## Results for crystals of space group I-4 that contain oxygen: mean nearest-neighbour distance and density

The mean nearest-neighbour distance and density of 15 crystals of space group I-4 that contain oxygen were obtained from SevenNet-0+D3(BJ) calculations performed with SevenNet 0.13.0 and are collected in the table. Unlike the other quantities, the mean atomic mass follows from the composition alone and was not obtained from the calculations.

| crystal | mean atomic mass (u) | mean nearest-neighbour distance (Å) | density (g/cm³) |
|---|---|---|---|
| BNO4 | 14.80 | 1.3947 | 2.9 |
| LiGeBO4 | 22.05 | 1.5949 | 3.6 |
| GaPO4 | 27.45 | 1.5949 | 3.1 |
| YNbSi2O8 | 30.50 | 1.7420 | 5.0 |
| BSbO4 | 32.76 | 1.5511 | 4.1 |
| ZrTiGe2O8 | 34.36 | 1.8404 | 5.6 |
| ZrHfTi2O8 | 41.12 | 1.9029 | 6.4 |
| HfTi2SnO8 | 43.41 | 1.9086 | 6.8 |
| BaSrZrTiO6 | 46.00 | 2.1465 | 5.6 |
| CsLiTeO4 | 47.35 | 2.0331 | 3.8 |
| ZrHfGeSnO8 | 49.09 | 1.9400 | 7.3 |
| ZrHf2TiO8 | 52.01 | 1.9791 | 7.9 |
| Gd2WSiO8 | 54.53 | 1.8498 | 7.5 |
| SrHfTiPbO6 | 61.72 | 2.1175 | 7.9 |
| BaSrNbBiO6 | 62.28 | 2.1824 | 6.7 |

The mean atomic mass and the mean nearest-neighbour distance are found to rise together in most cases. Gd2WSiO8 goes against this: its mean atomic mass is higher than that of BaSrZrTiO6 (54.53 u against 46.00 u), yet its mean nearest-neighbour distance is smaller (1.8498 Å against 2.1465 Å). The mean nearest-neighbour distance ranges from 1.3947 Å for BNO4 to 2.1824 Å for BaSrNbBiO6.